Ionisation energy, surface energy, band gap and electron affinity of films that contain rubidium

Below are the ionisation energy, surface energy, band gap and electron affinity of 9 films that contain rubidium. None of these values is measured: each was calculated with PBEsol, using GPAW 26.7.0.

| crystal | crystal structure | film | ionisation energy (eV) | surface energy (J/m²) | band gap (eV) | electron affinity (eV) |
|---|---|---|---|---|---|---|
| Rb4PdPtC4(11-20) | P-3m1 | 10.7 Å | 2.27 | 0.328 | 1.1 | 1.21 |
| RbAuO(110) | I4/mmm | 14.0 Å | 3.29 | 0.198 | 1.5 | 1.82 |
| RbLaS2(11-20) | R-3m | 8.5 Å | 4.35 | 0.629 | 2.5 | 1.83 |
| RbBr(110) | CsCl type | 11.5 Å | 5.26 | 0.169 | 3.7 | 1.56 |
| RbF(001) | rock salt | 11.2 Å | 5.74 | 0.159 | 5.0 | 0.74 |
| CsRbCl2(110) | P4/mmm | 13.5 Å | 5.78 | 0.095 | 4.6 | 1.17 |
| RbK5Cl6(010) | C2/m | 20.0 Å | 5.84 | 0.280 | 4.4 | 1.42 |
| RbGeCl3(100) | P2_1/m | 10.9 Å | 5.88 | 0.115 | 3.7 | 2.18 |
| Rb2SnBr6(111) | Fm-3m | 6.1 Å | 6.38 | 0.059 | 1.7 | 4.68 |

The ionisation energy and the surface energy broadly move in opposite directions. A crystal with a higher ionisation energy will usually have a lower surface energy, though not always. Compare RbK5Cl6(010) with RbBr(110): RbK5Cl6(010) has the higher ionisation energy (5.84 eV against 5.26 eV) but the higher surface energy (0.280 J/m² against 0.169 J/m²). The surface energy ranges from 0.059 J/m² for Rb2SnBr6(111) to 0.629 J/m² for RbLaS2(11-20).